**A table of mean nearest-neighbour distance, formation energy, Fermi velocity and density of states near the Fermi level for crystals of space group P3m1**

We worked through 8 crystals of space group P3m1 in VASP, computing the mean nearest-neighbour distance, formation energy, Fermi velocity and density of states near the Fermi level of each with PBE, and the results went into the table below.

| crystal | mean nearest-neighbour distance (Å) | formation energy (eV/atom) | mean Fermi velocity (×10⁵ m/s) | DOS within 0.2 eV of the Fermi level (states/eV per atom) |
|---|---|---|---|---|
| YCuTeO | 2.253 | -1.5488 | 2.77 | 0.17 |
| ZnCuS2 | 2.302 | -0.4503 | 3.68 | 0.50 |
| InAgTeO | 2.402 | -0.4081 | 4.63 | 0.43 |
| InAgAuSn | 2.862 | -0.1222 | 10.15 | 0.36 |
| InCuAgPd | 2.741 | -0.0035 | 8.34 | 0.34 |
| SrGeCO | 2.131 | 0.1091 | 1.98 | 0.99 |
| AlFeSbN | 2.059 | 0.1235 | 5.02 | 0.56 |
| TiSiSnC | 2.105 | 0.5713 | 1.88 | 0.78 |

Crystals whose formation energy was higher usually had a density of states near the Fermi level that was higher as well, with some exceptions. InCuAgPd and ZnCuS2 were among the cases that broke the trend. With -0.0035 eV/atom, InCuAgPd had a formation energy that was higher than the -0.4503 eV/atom of ZnCuS2, and still its density of states near the Fermi level of 0.34 states/eV per atom was lower than the 0.50 states/eV per atom of ZnCuS2. Looking down the formation energy column, TiSiSnC came out on top with 0.5713 eV/atom, while YCuTeO was at the other end with -1.5488 eV/atom. Whether each of these crystals can be made was not something these calculations could answer, and some of them exist only on paper.